### Crystals of space group P2/m that contain platinum: density, Debye temperature and shear modulus

For 10 crystals of space group P2/m that contain platinum, the density, Debye temperature and shear modulus were calculated with EAM in LAMMPS, and the results are collected below.

| crystal | density (g/cm³) | elastic Debye temperature (K) | shear modulus (GPa) |
|---|---|---|---|
| Au2PdPt | 18.25 | 192 | 37 |
| CoNi2Pt3 | 16.59 | 273 | 60 |
| FeNiPt2 | 16.57 | 263 | 55 |
| Ag2Au2Pt | 16.40 | 198 | 37 |
| CoNiPt | 14.38 | 283 | 54 |
| Co2CuPt | 13.17 | 297 | 54 |
| FeCo2Pt | 12.91 | 286 | 49 |
| Co3Ni4Pt | 11.19 | 371 | 69 |
| Fe2Ni4CuPt | 10.98 | 350 | 61 |
| Co4Ni8PdPt | 10.28 | 378 | 67 |

The density ranges from 10.28 g/cm³ for Co4Ni8PdPt up to 18.25 g/cm³ for Au2PdPt. Crystals with a higher density tend to have a lower Debye temperature. One exception is CoNi2Pt3, which has a higher density than Ag2Au2Pt (16.59 g/cm³ against 16.40 g/cm³) but a higher Debye temperature (273 K against 198 K). For CoNi2Pt3 and Ag2Au2Pt, the densities nearly agree at 16.59 g/cm³ and 16.40 g/cm³, while the Debye temperatures, 273 K and 198 K, are clearly apart. Among the crystals, 6 contain cobalt. Their density averages 13.09 g/cm³, while that of the others averages 15.55 g/cm³.